# Crystals of space group P-4m2 and their band gaps

We calculated the band gaps of 8 crystals of space group P-4m2 with r2SCAN, using VASP 6.6.1, and the results are listed below. Structure relaxation was done beforehand, using PBEsol. The mean atomic mass does not come out of the calculations but follows from the chemical formula.

| crystal | mean atomic mass (u) | band gap (eV) |
|---|---|---|
| Hg2TeSe | 151.9 | 0.0 |
| LuMgIn3Tl3 | 144.6 | 0.0 |
| ZrHfSe4 | 97.6 | 0.6 |
| SiPbC2 | 64.8 | 1.3 |
| HfTiS4 | 59.1 | 0.5 |
| CdCoO2 | 50.8 | 0.0 |
| ZrSiO4 | 30.6 | 2.8 |
| Li12MoTeN8 | 19.0 | 3.1 |

On the whole, a larger band gap goes with a lower mean atomic mass in this table. Expect some exceptions. Not every pair follows this. For ZrHfSe4 the band gap is 0.6 eV and the mean atomic mass is 97.6 u. For CdCoO2 they are 0.0 eV and 50.8 u. So the larger band gap here comes with the higher mean atomic mass.